Computed densities for crystals of two elements

Using MACE 0.3.16 and MACE-MPA-0, we obtained the densities of 6 crystals of two elements, listed in the table that follows. The mean atomic mass in the table is not a calculated quantity. It follows directly from the chemical formula.

| crystal | structure | density (g/cm³) | mean atomic mass (u) |
|---|---|---|---|
| Nb3Au | Fm-3m | 10.9 | 118.9 |
| V4Zn5 | I4/mmm | 7.0 | 59.0 |
| YFe3 | R-3m | 6.8 | 64.1 |
| Ge3Sn | I-42d | 6.5 | 84.1 |
| SiC2 | P3m1 | 3.3 | 17.4 |
| SiO2 | Ama2 | 2.1 | 20.0 |

Crystals with a higher mean atomic mass mostly show a higher density too, although not every pair need follow this. The trend does not hold for Ge3Sn and V4Zn5. Although the mean atomic mass of Ge3Sn is higher (84.1 u versus 59.0 u), its density (6.5 g/cm³) is lower than that of V4Zn5 (7.0 g/cm³). Comparing Ge3Sn with V4Zn5, the first has heavier atoms but still the lower density. This follows from the room its atoms occupy, 21.57 Å³ per atom rather than 13.93 Å³. Of all the entries, Nb3Au reaches the highest density (10.9 g/cm³), while SiO2 has the lowest density (2.1 g/cm³).